For 14 point defects in crystals that contain titanium, we compute the change in volume per atom and density of states near the Fermi level with PBE, using VASP 6.6.1, and collect the results in the table below.

| crystal | crystal structure | defect | change in volume (%) | DOS within 0.4 eV of the Fermi level (states/eV per atom) |
|---|---|---|---|---|
| Ti2O | CdI2 type | 25% V | -3.408 | 0.601 |
| Ti2NbVSi8 | Pmm2 | 12.5% Ge | 1.740 | 0.460 |
| Hf2Ti2C3N | R-3m | Mn-doped, cell of 32 atoms | -0.909 | 0.180 |
| Ba2TiNbO6 | P4/mmm | Y-doped, cell of 30 atoms | -0.778 | 0.258 |
| Zr2TiPtSi4 | Pm | 12.5% Nb | -0.681 | 0.533 |
| TiTaNbAl9 | Fmm2 | 3.7% In | 1.167 | 0.280 |
| Ti2Al3Cu | Cm | 16.7% Zn | -0.505 | 0.783 |
| Ti3TaSi8 | Amm2 | 12.5% Sb | 6.935 | 0.488 |
| HfTiC2 | R-3m | B-doped, cell of 28 atoms | 0.776 | 0.182 |
| TiMo3N4 | P-6m2 | S-doped, +1.5% biaxial strain in the (0001) plane, cell of 32 atoms | 1.358 | 0.498 |
| ZrTiSi4 | Amm2 | 20% Sc | -0.042 | 0.271 |
| TiNiPt2Si4 | Pm | 6.25% Al | 0.424 | 0.511 |
| ZrTiAl2Sb2 | F222 | 8.33% As | -1.133 | 0.475 |
| TiIrO4 | Pmmm | F-doped, cell of 24 atoms | 0.798 | 0.280 |

The change in volume per atom does not follow the density of states near the Fermi level in any clear way here. The highest density of states near the Fermi level we find is that of Ti2Al3Cu with 16.7% Zn, 0.783 states/eV per atom, and the lowest density of states near the Fermi level is that of Mn-doped Hf2Ti2C3N, 0.180 states/eV per atom.